## Debye temperature, shear modulus and formation energy for crystals of space group Im-3m

Calculations with PET-OMat-S in UPET provided the Debye temperature, shear modulus and formation energy for the 14 crystals of space group Im-3m in the following table.

| crystal | elastic Debye temperature (K) | shear modulus (GPa) | formation energy (eV/atom) |
|---|---|---|---|
| GaNi4Ge3 | 169 | 11.53 | -0.13 |
| InNi4Ge3 | 176 | 13.18 | -0.04 |
| AlNi4Ge3 | 224 | 18.74 | -0.20 |
| NiAu4 | 172 | 27.38 | 0.25 |
| Zn4Ni | 309 | 35.95 | -0.06 |
| Ti4Co3Ni | 341 | 38.38 | -0.37 |
| Ga4Fe | 340 | 45.05 | -0.12 |
| Al3Ni4Sn | 410 | 57.84 | -0.45 |
| Al3InNi4 | 422 | 60.86 | -0.45 |
| HfV3Co4 | 394 | 69.35 | -0.11 |
| Ta3Mo5 | 322 | 77.14 | -0.15 |
| Ga4FeIr3 | 342 | 82.74 | -0.31 |
| Al4RhIr3 | 403 | 100.30 | -0.99 |
| Al4NiRu3 | 528 | 105.13 | -0.69 |

There is a tendency for the shear modulus to be higher where the Debye temperature is higher. Compared with Ta3Mo5, Al3Ni4Sn has the higher Debye temperature (410 K against 322 K), but its shear modulus, 57.84 GPa, is lower than the 77.14 GPa of Ta3Mo5.

A close match in Debye temperature does not mean a close match in shear modulus: Ga4Fe and Ga4FeIr3 have 340 K and 342 K, but 45.05 GPa and 82.74 GPa. Down one group of the periodic table, the shear modulus does not change in one direction throughout: AlNi4Ge3 18.74 GPa, GaNi4Ge3 11.53 GPa, InNi4Ge3 13.18 GPa. A mean shear modulus of 14.48 GPa holds for the 3 crystals that contain germanium, against 63.65 GPa for all others.